This table brings together 9 crystals of space group Fm-3m and reports their transverse speed of sound, density of states near the Fermi level and maximum atomic spin moment, which we compute with PBE in the unnamed code.

```
crystal    transverse speed of sound (km/s)  DOS within 0.2 eV of the Fermi level (states/eV per atom)  max. spin moment of an atom (μB)
Fe8CN                                 1.788                                                      1.236                              3.03
KHf2TiO6                              3.538                                                      0.351                              1.26
MnFePd6                               2.434                                                      0.814                              3.93
Cs2MoCl6                              1.051                                                      0.768                              1.34
Sr2HfFeO6                             3.758                                                      0.379                              1.56
MnFeNi6                               3.391                                                      0.739                              3.21
CaLaFe2O6                             3.881                                                      0.340                              2.58
MnFeCo6                               3.023                                                      1.441                              2.61
Ba2NaRuO6                             2.688                                                      0.503                              0.33
```

As a rule, the crystals with the higher transverse speed of sound show the lower density of states near the Fermi level. Compare MnFeCo6 with Cs2MoCl6: the transverse speed of sound of MnFeCo6, 3.023 km/s, exceeds that of Cs2MoCl6, 1.051 km/s, yet the density of states near the Fermi level of MnFeCo6, 1.441 states/eV per atom, is higher than the 0.768 states/eV per atom of Cs2MoCl6. Averaged over the 4 crystals that contain oxygen, the transverse speed of sound comes to 3.466 km/s, compared with 2.337 km/s for the rest.